Crystals of space group F-43m and their calculated elastic constant C11 and Poisson's ratio

For 13 crystals of space group F-43m, I computed the elastic constant C11 and Poisson's ratio with UPET at the PET-MAD-S 1.6 level, and the results are collected in the following table.

| crystal | C11 (GPa) | Poisson's ratio |
|---|---|---|
| Li2HgSn | 43 | 0.38 |
| LiMgAgSn | 59 | 0.36 |
| Na2AuSn | 60 | 0.31 |
| NaTlGeF6 | 61 | 0.30 |
| TlAgGeF6 | 74 | 0.40 |
| ReTeS | 123 | 0.28 |
| AlCuAgPd | 135 | 0.40 |
| Zn4SeO7 | 153 | 0.39 |
| Zn4TeO7 | 160 | 0.39 |
| Zn4SO7 | 163 | 0.39 |
| Zn4WO7 | 178 | 0.39 |
| HfTiAl4 | 245 | 0.16 |
| TiCu4Ir | 314 | 0.29 |

At 314 GPa, the elastic constant C11 of TiCu4Ir is the highest in the set. The lowest elastic constant C11 belongs to Li2HgSn, with 43 GPa. In this table, the Poisson's ratio and the elastic constant C11 show no clear relation to each other. For Zn4SO7 163 GPa, Zn4SeO7 153 GPa, Zn4TeO7 160 GPa, which varies only one element down a group of the periodic table, the elastic constant C11 changes direction along the way.

Not all of these crystals are necessarily possible to make, and calculations of this kind do not settle the question. Some exist only on paper.